Manganese-doped crystals compared by distance to the site's neighbours, density of states near the Fermi level and change in volume per atom

Using Quantum ESPRESSO at the PBE level, the distance to the site's neighbours, density of states near the Fermi level and change in volume per atom were obtained for 17 manganese-doped crystals. They are listed below.

| crystal | crystal structure | defect | mean distance to neighbours (Å) | DOS within 0.4 eV of the Fermi level (states/eV per atom) | change in volume (%) |
|---|---|---|---|---|---|
| LaFeSi | P4/nmm | Mn-doped, cell of 24 atoms | 2.405 | 0.88 | 0.643 |
| CuAu7 | Fm-3m | Mn-doped, cell of 32 atoms | 2.919 | 0.33 | 0.455 |
| AlRh | CsCl type | Mn-doped, cell of 32 atoms | 2.634 | 0.27 | 0.304 |
| HfFe2 | cubic Laves | Mn-doped, cell of 24 atoms | 2.480 | 0.77 | 0.021 |
| Al2CoRu | Heusler | Mn-doped, cell of 32 atoms | 2.590 | 0.44 | -0.031 |
| VCo2Sn | Heusler | Mn-doped, cell of 32 atoms | 2.633 | 0.81 | -0.071 |
| ZrTi2VC4 | Pmmm | Mn-doped, cell of 32 atoms | 2.142 | 0.30 | -0.078 |
| VB2 | P6/mmm | Mn-doped, cell of 24 atoms | 2.293 | 0.44 | -0.150 |
| Tc | fcc | Mn-doped, cell of 27 atoms | 2.720 | 1.10 | -0.566 |
| MoSi2 | Fmmm | Mn-doped, +0.75% biaxial strain in the (110) plane, cell of 27 atoms | 2.602 | 0.19 | -0.568 |
| Al5CuWMo | P4/mmm | Mn-doped, cell of 32 atoms | 2.663 | 0.22 | -0.793 |
| V | bcc | Mn-doped, cell of 32 atoms | 2.534 | 1.55 | -0.814 |
| WSiGe | I4mm | Mn-doped, cell of 27 atoms | 2.648 | 0.25 | -0.896 |
| Hf2TiC3 | P-3m1 | Mn-doped, cell of 24 atoms | 2.199 | 0.17 | -1.032 |
| NbV2WSi8 | Pmmm | Mn-doped, cell of 24 atoms | 2.565 | 0.34 | -1.231 |
| NiRuSi4 | P4/mmm | Mn-doped, cell of 24 atoms | 2.381 | 0.42 | -1.246 |
| Ta | bcc | Mn-doped, cell of 32 atoms | 2.765 | 1.24 | -1.258 |

Across this table, the change in volume per atom gives no clear guide to the density of states near the Fermi level. At 1.55 states/eV per atom, the density of states near the Fermi level of Mn-doped V is the highest in the table. That of Mn-doped Hf2TiC3, 0.17 states/eV per atom, is the lowest. Compare Mn-doped Tc and Mn-doped MoSi2: the change in volume per atom is -0.566 % and -0.568 %, practically the same, but the density of states near the Fermi level is 1.10 states/eV per atom and 0.19 states/eV per atom. Crystals that contain tungsten (3 of them) have an average density of states near the Fermi level of 0.27 states/eV per atom, and the others one of 0.64 states/eV per atom.